The table below lists the maximum zone-centre phonon frequency without LO shift, mean nearest-neighbour distance and shear modulus of 16 crystals of three elements, calculated with PET-OMat-S in UPET 0.3.1.

| crystal | max. phonon at Γ, no LO shift (cm⁻¹) | mean nearest-neighbour distance (Å) | shear modulus (GPa) |
|---|---|---|---|
| Ta2Co9Mo (R-3m) | 286.50 | 2.4917 | 117.14 |
| Ni3Ag3Mo2 (Pm) | 232.11 | 2.5420 | 33.59 |
| YInN2 (Pm) | 545.07 | 2.3689 | 82.43 |
| FeCo2Pt3 (C2/m) | 228.43 | 2.6627 | 95.01 |
| YPbBi2 (P4/mmm) | 92.69 | 3.4256 | 13.03 |
| Ta3WO8 (Cmmm) | 729.80 | 2.0348 | 94.53 |
| SiGeSn2 (I2_12_12_1) | 339.28 | 2.5692 | 30.71 |
| TaW4Mo3 (Cmmm) | 233.37 | 2.7413 | 116.72 |
| AlGa7Ag4 (Amm2) | 215.04 | 2.6843 | 9.34 |
| Sr3Nb2S7 (C2/m) | 387.54 | 2.5978 | 26.31 |
| Au3Pd3Sn2 (Pm) | 179.14 | 2.7667 | 16.37 |
| Pb5Te4S (I4/mmm) | 185.11 | 3.1487 | 19.48 |
| NbMnSn2 (P2_1) | 218.69 | 2.7629 | 22.70 |
| TaW2Si6 (C2/m) | 407.34 | 2.6399 | 150.51 |
| Hf5Al2C3 (R-3m) | 612.67 | 2.4127 | 106.69 |
| Ti3CoSi4 (Pm) | 456.50 | 2.4447 | 70.88 |

Compare the maximum zone-centre phonon frequency without LO shift and shear modulus columns: a higher maximum zone-centre phonon frequency without LO shift tends to go with a higher shear modulus. One pair that goes against it is YInN2 (maximum zone-centre phonon frequency without LO shift 545.07 cm⁻¹, shear modulus 82.43 GPa) and Ta2Co9Mo (maximum zone-centre phonon frequency without LO shift 286.50 cm⁻¹, shear modulus 117.14 GPa). YInN2 has the higher maximum zone-centre phonon frequency without LO shift, yet its shear modulus is lower.

Among these crystals, AlGa7Ag4 has the lowest shear modulus (9.34 GPa) and TaW2Si6 the highest (150.51 GPa). The 4 crystals that contain tantalum have a mean shear modulus of 119.72 GPa, the others one of 43.88 GPa.